Here we give calculated lattice parameter a and lattice parameter b for 13 crystals of space group P2 that contain oxygen. All values come from PBE runs in CP2K 2026.2.

| crystal | a (Å) | b (Å) |
|---|---|---|
| HfGePbO6 | 5.85 | 6.513 |
| ZrSiSnO6 | 5.62 | 6.396 |
| WSn3O8 | 5.07 | 5.859 |
| ZrSn3O8 | 4.92 | 5.815 |
| LuScTa2O8 | 4.92 | 5.750 |
| YScTaNbO8 | 5.01 | 5.706 |
| LaYTa2O8 | 5.23 | 5.662 |
| HfSiO4 | 5.89 | 5.589 |
| Lu2TaNbO8 | 5.08 | 5.478 |
| WSiGeO6 | 5.47 | 5.458 |
| HfTi2GeO8 | 5.41 | 5.413 |
| GeSnO4 | 6.03 | 5.168 |
| HfSi3O8 | 4.40 | 5.149 |

Here the lattice parameter b does not follow the lattice parameter a in any obvious way. In this set, the lattice parameter b is largest for HfGePbO6 (6.513 Å) and smallest for HfSi3O8 (5.149 Å).